**Crystals of three elements and their density, band gap, volume per atom and formation energy**

The density, band gap, volume per atom and formation energy of 10 crystals of three elements were calculated with RPBE in GPAW, and the results are collected in the following table.

| crystal | density (g/cm³) | band gap (eV) | volume per atom (Å³) | formation energy (eV/atom) |
|---|---|---|---|---|
| NaSbF4 (R-3m) | 3.88 | 3.717 | 15.73 | -2.31 |
| Mg2ZnO3 (P-3m1) | 4.44 | 2.804 | 10.10 | -2.06 |
| GaAlN2 (Pmn2_1) | 4.45 | 2.546 | 11.63 | -0.72 |
| Mn2TeO (P3m1) | 5.16 | 0.000 | 20.40 | -0.48 |
| SiGe3O8 (Pmm2) | 5.41 | 1.621 | 9.56 | -1.60 |
| PdRuGe2 (Pmn2_1) | 9.19 | 0.000 | 15.94 | -0.35 |
| NiPtSi2 (P4mm) | 9.44 | 0.000 | 13.63 | -0.44 |
| AlCuIr (half-Heusler) | 9.91 | 0.000 | 15.79 | 0.04 |
| AgPd2Sn (F-43m) | 10.24 | 0.000 | 17.81 | -0.24 |
| ZrTa2C3 (I4/mmm) | 11.38 | 0.000 | 11.90 | -0.76 |

A larger band gap is, for most entries, accompanied by a lower density. Compared with Mn2TeO, SiGe3O8 combines a larger band gap (1.621 eV versus 0.000 eV) with a higher density (5.41 g/cm³ versus 5.16 g/cm³), contrary to the tendency stated above. For the crystals that contain oxygen, 3 in number, the density averages 5.00 g/cm³. The others average 8.36 g/cm³. No crystal in the table exceeds the density of ZrTa2C3 (11.38 g/cm³), and none falls below that of NaSbF4 (3.88 g/cm³).